Outward shift of the neighbours and maximum shift of a host atom calculated for point defects in crystals that contain silicon

Using MACE 0.3.16, the outward shift of the neighbours and maximum shift of a host atom were calculated at the MACE-MPA-0 level for 7 point defects in crystals that contain silicon, and the values are summarised in the following table.

```
crystal	crystal structure	defect	mean outward shift of neighbours (Å)	max. shift of a host atom (Å)
Si4GeC	Imm2	C vacancy, cell of 29 atoms	-0.107	0.2
TiTaSi4	Amm2	Ti-on-Ta antisite, cell of 30 atoms	-0.024	0.0
Si5Ge6Sn	Pm	Si vacancy (site 5 of 5), cell of 23 atoms	-0.239	0.4
Si2Sn	P3m1	Sn-on-Si antisite (next to 1 Si and 3 Sn), cell of 24 atoms	0.165	0.2
TiSiC2	R3m	Ti vacancy, cell of 27 atoms	0.358	0.4
Mg2SiSnN4	I-4	Sn-on-Si antisite, cell of 40 atoms	0.283	0.3
MgZnSi2O6	R3	Si-on-Mg antisite, cell of 40 atoms	-0.036	0.2
```

The data show no consistent trend linking the maximum shift of a host atom to the outward shift of the neighbours. Of the crystals considered, the Ti vacancy in TiSiC2 has the largest outward shift of the neighbours, at 0.358 Å, whereas the Si vacancy in Si5Ge6Sn, at −0.239 Å, has the smallest.